Below, 9 crystals that contain titanium are listed together with their density, maximum zone-centre phonon frequency without LO shift and formation energy, which were obtained from SevenNet-l3i5 calculations in SevenNet 0.13.0.

```
crystal           density (g/cm³)  max. phonon at Γ, no LO shift (cm⁻¹)  formation energy (eV/atom)
TiSnPb2O6 (I4mm)              8.3                                743.05                       −1.83
TiRuPb2O6 (I4/m)              8.7                                759.26                       −1.62
HfTi3S8 (Cm)                  3.9                                427.66                       −1.22
Ti2PtRh (P4/mmm)             10.5                                254.34                       −0.83
ZrHfTi2Si4 (Pm)               6.1                                418.86                       −0.81
TiTaNbC3 (I4mm)               9.0                                720.01                       −0.72
TiTaSi3Ge (C2)                7.2                                412.64                       −0.47
Ti4Al7Co (Imm2)               4.0                                372.42                       −0.45
Ti3Ni5 (Im-3m)                7.3                                296.48                       −0.35
```

For TiRuPb2O6 a maximum zone-centre phonon frequency without LO shift of 759.26 cm⁻¹ was obtained, the highest in the set, and for Ti2PtRh one of 254.34 cm⁻¹, the lowest. Crystals with a higher formation energy tend to have a lower maximum zone-centre phonon frequency without LO shift. Against the trend, a higher formation energy is found for TiTaSi3Ge than for Ti2PtRh (−0.47 eV/atom and −0.83 eV/atom), whereas the maximum zone-centre phonon frequency without LO shift of TiTaSi3Ge is higher: 412.64 cm⁻¹, compared with 254.34 cm⁻¹.